This table gives ionisation energy, band gap and electron affinity for 18 films that contain antimony. They were computed in VASP at the SCAN level. Structures used here come from an earlier relaxation with r2SCAN.

| crystal | crystal structure | film | ionisation energy (eV) | band gap (eV) | electron affinity (eV) |
|---|---|---|---|---|---|
| Al2GaSb3(11-20) | P3m1 | 6.5 Å | 5.00 | 0.18 | 4.816 |
| B3SbAs2(010) | Imm2 | 10.5 Å | 4.89 | 0.21 | 4.674 |
| Ge2Sb2Te5(010) | Cm | 12.0 Å | 4.63 | 0.49 | 4.139 |
| Ga2InSb3(100) | I-4m2 | 8.9 Å | 4.60 | 0.53 | 4.074 |
| B3Sb2As(100) | Imm2 | 7.2 Å | 5.17 | 0.57 | 4.601 |
| In3SbAsP(010) | Cm | 6.5 Å | 5.05 | 0.61 | 4.444 |
| In3SbAs2(100) | I-4m2 | 8.8 Å | 4.81 | 0.76 | 4.044 |
| Al4Sb3As(11-20) | R3m | 10.7 Å | 5.14 | 0.78 | 4.356 |
| AlGa2Sb3(11-20) | P3m1 | 8.8 Å | 4.79 | 0.79 | 4.000 |
| Al4GaSb5(100) | Imm2 | 8.7 Å | 5.00 | 0.91 | 4.093 |
| Ga2SbAs(11-20) | P3m1 | 10.6 Å | 4.95 | 0.92 | 4.031 |
| Na3Sb(0001) | P6_3/mmc | 19.1 Å | 2.87 | 0.94 | 1.933 |
| AlGa2Sb2As(11-20) | P3m1 | 8.5 Å | 4.94 | 0.94 | 4.001 |
| Al2InSb3(11-20) | P3m1 | 8.9 Å | 4.97 | 0.97 | 4.001 |
| InSb(11-20) | wurtzite | 9.2 Å | 4.90 | 1.08 | 3.821 |
| Al6SbAs3P2(010) | Cm | 6.1 Å | 5.52 | 1.13 | 4.396 |
| Al3Ga2Sb5(100) | Imm2 | 4.4 Å | 5.19 | 1.41 | 3.775 |
| NaSbO2(110) | C2/c | 9.2 Å | 4.21 | 2.16 | 2.051 |

The electron affinity and the band gap tend to move in opposite directions: a larger electron affinity usually goes with a smaller band gap. Compare Al6SbAs3P2(010) and AlGa2Sb3(11-20): the electron affinity is 4.396 eV for Al6SbAs3P2(010) and 4.000 eV for AlGa2Sb3(11-20), while the band gap is 1.13 eV and 0.79 eV. So the crystal with the larger electron affinity here has the larger band gap. The largest band gap in the table belongs to NaSbO2(110), at 2.16 eV, and the smallest to Al2GaSb3(11-20), at 0.18 eV.